Crystals of space group P3m1: lattice thermal conductivity at 300 K, volume per atom, formation energy and density

Here we compare 7 crystals of space group P3m1. For each, the table gives the lattice thermal conductivity at 300 K, volume per atom, formation energy and density. These were calculated with r2SCAN, using the unnamed code.

```
crystal	lattice thermal conductivity at 300 K (W/(m K))	volume per atom (Å³)	formation energy (eV/atom)	density (g/cm³)
Al6Sb2AsP3	31	23.7	-0.4959	3.348
Al3Ga3AsP5	47	20.8	-0.6049	3.459
Ga6SbAs4P	24	23.3	-0.3879	5.173
HgZnTe2	2	31.9	-0.3531	6.778
Al2GaInSb4	17	30.7	-0.2283	4.909
Ga4In2Sb3As3	15	27.7	-0.3080	5.483
In6As5P	24	28.0	-0.3848	5.407
```

The lattice thermal conductivity at 300 K and the formation energy tend to move in opposite directions. A higher lattice thermal conductivity at 300 K mostly comes with a lower formation energy. One exception is Al2GaInSb4 against HgZnTe2. Al2GaInSb4 has the higher lattice thermal conductivity at 300 K (17 W/(m K) against 2 W/(m K)). Yet its formation energy is higher: -0.2283 eV/atom against -0.3531 eV/atom. The range of the lattice thermal conductivity at 300 K runs from 2 W/(m K) for HgZnTe2 to 47 W/(m K) for Al3Ga3AsP5.